Crystals that contain platinum and their volume per atom and formation energy

This covers 15 crystals that contain platinum. For each one the table gives volume per atom and formation energy, calculated with PBE in the unnamed code.

| crystal | volume per atom (Å³) | formation energy (eV/atom) |
|---|---|---|
| PtSn2 (P31m) | 23.512 | −0.3351 |
| AuPt3Sn2Bi2 (P3m1) | 23.062 | −0.3156 |
| Hg2PdPt (C2/m) | 18.599 | −0.0072 |
| PtAs2 (Pa-3) | 18.528 | −0.5151 |
| ZnCd2Pt (Pmm2) | 17.893 | −0.1794 |
| Al4Pt3 (C2/m) | 17.758 | −0.7574 |
| Zr4Pd3PtGe4 (Pm) | 17.381 | −0.9343 |
| Zr4Pd3PtSi4 (Pm) | 16.584 | −1.0569 |
| NiPd2PtGe4 (Pm) | 15.968 | −0.4098 |
| Co2PdPtGe4 (Pm) | 14.937 | −0.3522 |
| Al2GaPd2Pt (Cmmm) | 14.785 | −0.7595 |
| NiPtRu2 (C2/m) | 13.600 | 0.0931 |
| Co4PtSi10 (C2/m) | 13.441 | −0.4655 |
| MnFe2Ni7Pt2 (Pmm2) | 12.132 | −0.1581 |
| Mn3Pt (Cu3Au type) | 12.069 | −0.0530 |

Sorting by formation energy doesn't put the volumes per atom in any clear order. Of these crystals, 3 contain nickel. Their mean volume per atom is 13.900 Å³, against 17.379 Å³ for the rest. For volume per atom, PtSn2 is at the top with 23.512 Å³. Mn3Pt is at the bottom with 12.069 Å³.

PBE tends to give slightly larger volumes than measured, so slightly lower densities.